Take 11 crystals that contain sodium. Their elastic constant C13 and elastic constant C33, as listed below, were obtained from MACE-MPA-0 calculations in MACE. Keep in mind that the mean atomic mass is not computed. It is fixed by the formula.

\begin{tabular}{lrrrr}
\hline
crystal & structure & C13 (GPa) & mean atomic mass (u) & C33 (GPa) \\
\hline
Na4PtO4 & I4/m & 35.48 & 39.0 & 111.6 \\
NaLuBiI & P4/mmm & 12.09 & 133.5 & 60.8 \\
Na4Tl2SeC & R-3m & 10.98 & 74.0 & 19.0 \\
Na4ZnAsP & R3m & 13.52 & 37.6 & 58.9 \\
K3NaTe2O6 & P-3 & 6.92 & 41.0 & 55.0 \\
NaNbO3 & R3c & 55.17 & 32.8 & 166.0 \\
Na7Pt4Sb & R3 & 16.59 & 88.6 & 43.1 \\
Na6SiSe & P-6m2 & 5.12 & 30.6 & 33.5 \\
NaTaNbAgO6 & R3 & 35.91 & 50.1 & 81.2 \\
Na2SrSnO4 & P-6m2 & 26.97 & 39.5 & 141.7 \\
NaLiFe4O6 & P-3m1 & 77.29 & 29.1 & 188.4 \\
\hline
\end{tabular}

The elastic constant C33 and the elastic constant C13 tend to move together. A higher elastic constant C33 usually comes with a higher elastic constant C13. There can be exceptions. Compare NaLuBiI with Na7Pt4Sb. The elastic constant C33 is 60.8 GPa for NaLuBiI and 43.1 GPa for Na7Pt4Sb. The elastic constant C13 is 12.09 GPa for NaLuBiI and 16.59 GPa for Na7Pt4Sb. So here the trend breaks, since the elastic constant C13 of NaLuBiI is lower. Na2SrSnO4 and NaTaNbAgO6 are another case. Compare the elastic constant C33 first: 141.7 GPa for Na2SrSnO4 and 81.2 GPa for NaTaNbAgO6. So Na2SrSnO4 has the higher elastic constant C33. Now the elastic constant C13: 26.97 GPa for Na2SrSnO4 and 35.91 GPa for NaTaNbAgO6. So the elastic constant C13 of Na2SrSnO4 is lower, which goes against the tendency. 6 of the crystals contain oxygen. Their average elastic constant C13 comes to 39.62 GPa. The other crystals average 11.66 GPa.